Calculation setup: r2SCAN, code GPAW. The table gives formation energy and band gap for 13 crystals that contain aluminium.

| crystal | structure | formation energy (eV/atom) | band gap (eV) |
|---|---|---|---|
| BeAl2C2 | P-3m1 | 0.147 | 1.348 |
| Al6CoCu | P-6m2 | -0.138 | 0.000 |
| AlIn2SbN2 | P3m1 | -0.231 | 0.000 |
| AlTlAsP | Pmm2 | -0.278 | 0.506 |
| Al2GaSb2As | Imm2 | -0.339 | 0.844 |
| AlIn2SbAs2 | I-4m2 | -0.377 | 0.475 |
| Al2InAs2P | Imm2 | -0.561 | 1.719 |
| AlTlCu2SeS3 | P1 | -0.620 | 0.285 |
| Zn3Al2N4 | C2/c | -0.633 | 1.565 |
| YAlP2 | P3m1 | -0.894 | 1.677 |
| Zn2Al3InO8 | R-3m | -2.538 | 3.485 |
| AlPO4 | I-4 | -2.780 | 6.524 |
| YAl3F12 | Im-3m | -3.898 | 8.036 |

There is an inverse tendency between formation energy and band gap. Where the formation energy is higher, the band gap is mostly smaller. The tendency breaks for BeAl2C2 and AlTlCu2SeS3. Although the formation energy of BeAl2C2 (0.147 eV/atom) is higher than that of AlTlCu2SeS3 (-0.620 eV/atom), the band gap of BeAl2C2 (1.348 eV) is larger than that of AlTlCu2SeS3 (0.285 eV).